Volume per atom and density of crystals of space group P312

The table holds 9 crystals of space group P312. It lists their volume per atom and density. MACE 0.3.16 was used to compute these with MACE-MPA-0+D3(BJ). Unlike the other values, the mean atomic mass is not computed. It comes from the formula alone.

```
crystal,volume per atom (Å³),mean atomic mass (u),density (g/cm³)
BiSbI6,41.62,137,5.45
SrMnSeO6,12.83,35,4.57
GePbCl6,31.43,62,3.25
Si3GeO8,16.23,24,2.43
CaSbAsO6,12.58,37,4.88
SrMnWO6,13.71,47,5.68
SrMnSO6,11.99,30,4.16
TiGeO4,20.47,31,2.49
SiGeO4,16.73,27,2.73
```

Crystals with a higher density mostly have a higher mean atomic mass as well. This is a tendency, not a strict rule. An exception: SrMnSeO6 has a density of 4.57 g/cm³, above the 3.25 g/cm³ of GePbCl6. Its mean atomic mass, 35 u, is lower than the 62 u of GePbCl6. The volume per atom of GePbCl6 is 31.43 Å³. For SrMnSeO6 it is 12.83 Å³. Density equals mean atomic mass divided by volume per atom. The larger volume outweighs the heavier atoms of GePbCl6. This is why GePbCl6 is less dense than SrMnSeO6.